For 8 films with (0001) faces, the electron affinity, band gap, ionisation energy and surface energy below were computed with PBE+D3(BJ) using CP2K 2026.2.

| crystal | crystal structure | film | electron affinity (eV) | band gap (eV) | ionisation energy (eV) | surface energy (J/m²) |
|---|---|---|---|---|---|---|
| Si3N4(0001) | P6_3/m | 5.9 Å | 3.8 | 2.53 | 6.37 | 3.0 |
| SiO2(0001) | P3_221 | 9.1 Å | 4.7 | 3.94 | 8.59 | 2.4 |
| Ge3N4(0001) | P6_3/m | 7.8 Å | 5.3 | 0.66 | 6.01 | 2.2 |
| GeO2(0001) | P3_121 | 5.8 Å | 6.1 | 2.04 | 8.12 | 1.8 |
| AlGaO3(0001) | R-3 | 8.8 Å | 3.1 | 3.53 | 6.61 | 1.4 |
| In2O3(0001) | R-3c | 9.8 Å | 5.2 | 1.31 | 6.53 | 1.3 |
| SnO2(0001) | P3_121 | 10.4 Å | 5.7 | 1.54 | 7.21 | 1.0 |
| Te(0001) | P3_121 | 6.0 Å | 4.9 | 0.61 | 5.50 | 0.4 |

The band gap mostly rises with the ionisation energy: a higher ionisation energy tends to come with a larger band gap. GeO2(0001) goes against this: its ionisation energy is higher than that of AlGaO3(0001) (8.12 eV against 6.61 eV), yet its band gap is smaller (2.04 eV against 3.53 eV). A further exception concerns SnO2(0001) and Si3N4(0001). Although the ionisation energy of SnO2(0001) is higher (7.21 eV against 6.37 eV), its band gap is smaller (1.54 eV against 2.53 eV). For the 5 crystals that contain oxygen, the ionisation energy averages 7.41 eV. For the others it averages 5.96 eV. With ionisation energy 6.61 eV for AlGaO3(0001) and 6.53 eV for In2O3(0001), the two are close, yet their band gaps differ clearly: 3.53 eV against 1.31 eV. SiO2(0001) has the highest ionisation energy in the table, 8.59 eV, and Te(0001) the lowest, 5.50 eV.